### Table of band gaps for crystals that contain oxygen

Scope: 13 crystals that contain oxygen. Quantities: band gaps. Method: LDA, run in GPAW 26.7.0. The geometries used here come from an earlier relaxation with PBEsol. Mean atomic mass is derived from the formula, not from the calculations.

<table>
<tr><th>crystal</th><th>structure</th><th>mean atomic mass (u)</th><th>band gap (eV)</th></tr>
<tr><td>MgHg3O4</td><td>Pm</td><td>86</td><td>0.0</td></tr>
<tr><td>SrTi2PbO6</td><td>Fm-3m</td><td>49</td><td>1.9</td></tr>
<tr><td>BaPbO3</td><td>P6_3/mmc</td><td>79</td><td>1.1</td></tr>
<tr><td>LuBi2BrO4</td><td>P4/mmm</td><td>92</td><td>1.2</td></tr>
<tr><td>KClO3</td><td>R3m</td><td>25</td><td>5.0</td></tr>
<tr><td>SrZrO3</td><td>Imma</td><td>45</td><td>3.4</td></tr>
<tr><td>CdSeO3</td><td>Pnma</td><td>48</td><td>3.1</td></tr>
<tr><td>BaZrO3</td><td>I4/mcm</td><td>55</td><td>3.1</td></tr>
<tr><td>LiAuIr2O6</td><td>R3</td><td>68</td><td>0.0</td></tr>
<tr><td>TiSi2O6</td><td>C222</td><td>22</td><td>4.2</td></tr>
<tr><td>ZnCdO2</td><td>Pmc2_1</td><td>52</td><td>0.0</td></tr>
<tr><td>Ba2SrSn3O9</td><td>Cmmm</td><td>57</td><td>0.9</td></tr>
<tr><td>K4TiCO6</td><td>C2</td><td>26</td><td>3.5</td></tr>
</table>

As a rule, the band gap is smaller for the crystals whose mean atomic mass is higher. LuBi2BrO4 departs from the tendency relative to ZnCdO2: a higher mean atomic mass (92 u against 52 u) with a larger band gap (1.2 eV against 0.0 eV).